## A table of crystals of space group Cm with their longitudinal speed of sound, volume per atom and maximum zone-centre phonon frequency without LO shift

For 15 crystals of space group Cm, the longitudinal speed of sound, volume per atom and maximum zone-centre phonon frequency without LO shift given below were calculated with SevenNet-0 using SevenNet.

| crystal | longitudinal speed of sound (km/s) | volume per atom (Å³) | max. phonon at Γ, no LO shift (cm⁻¹) |
|---|---|---|---|
| Cu2HgSiTe3S | 3.071 | 26.5 | 469.0 |
| Zn5HgTe6 | 3.218 | 30.6 | 164.1 |
| CaMg2CdTe4 | 3.447 | 37.5 | 240.6 |
| In3SbAsP | 3.456 | 30.6 | 275.7 |
| Ni7PtSiGe7 | 4.545 | 13.8 | 312.2 |
| Si5Ge3Sn2 | 4.565 | 23.9 | 410.5 |
| In2Cd3SnO8 | 4.574 | 14.9 | 625.5 |
| Ba3Al2SnO8 | 4.687 | 14.4 | 717.5 |
| K3TaNb2O9 | 5.471 | 13.5 | 840.9 |
| AlGaInP3 | 5.545 | 22.5 | 386.4 |
| MgZn2CdO4 | 5.602 | 13.4 | 523.6 |
| MgGeO3 | 5.997 | 11.3 | 769.1 |
| YScIn2N4 | 6.229 | 13.1 | 542.3 |
| MnFe2CoB2 | 6.346 | 8.9 | 571.9 |
| Sc3InO6 | 6.680 | 12.7 | 635.0 |

- Comparing any two crystals, the one with the larger volume per atom usually has the lower longitudinal speed of sound.
- For AlGaInP3 and Ni7PtSiGe7, the volume per atom is 22.5 Å³ and 13.8 Å³, and the longitudinal speed of sound is 5.545 km/s and 4.545 km/s. Here the crystal with the larger volume per atom has the higher longitudinal speed of sound, against the tendency.
- The highest longitudinal speed of sound belongs to Sc3InO6, at 6.680 km/s. The lowest belongs to Cu2HgSiTe3S, at 3.071 km/s.